# Calculated density of states near the Fermi level and work function for films that contain niobium

We look at 13 films that contain niobium. Their density of states near the Fermi level and work function were calculated with PW91. The code was SIESTA. The crystal structures were relaxed beforehand with PBEsol.

```
crystal         crystal structure                     film  DOS within 0.2 eV of the Fermi level (states/eV per atom)  work function (eV)
Ta2NbC3(100)                 C2/m                   20.0 Å                                                      0.271                 3.4
TaNbC2(110)                     –  11 Å, Nb at the surface                                                      0.343                 3.5
Ta2NbN3(010)                 Imm2                   13.5 Å                                                      0.370                 4.3
NbIrSi(100)                  Pnma                   12.8 Å                                                      0.442                 4.6
ZrHfNbN3(110)                I4mm                    6.7 Å                                                      0.444                 2.2
NbN(11-20)                WC type                    7.3 Å                                                      0.541                 3.7
TaNbN(11-20)                 P3m1                    7.7 Å                                                      0.608                 3.1
Nb2AsP(100)                  Imm2                    6.7 Å                                                      0.652                 4.4
TaNb2(001)                      –  10 Å, Ta at the surface                                                      0.881                 3.2
Nb3Te4(0001)               P6_3/m                    9.0 Å                                                      0.945                 4.3
TaNb2Ru9(0001)              P-3m1                   13.3 Å                                                      1.026                 4.4
Nb2Ag(001)                      –  10 Å, Ag at the surface                                                      1.052                 4.1
TiNb2(001)                      –  10 Å, Ti at the surface                                                      1.272                 2.7
```

The work function ranges from 2.2 eV for ZrHfNbN3(110) to 4.6 eV for NbIrSi(100). Density of states near the Fermi level does not tell us much about work function here. There is no clear pattern. The density of states near the Fermi level of NbIrSi(100) is 0.442 states/eV per atom. For ZrHfNbN3(110), it is 0.444 states/eV per atom, nearly the same. But the work function values are 4.6 eV and 2.2 eV.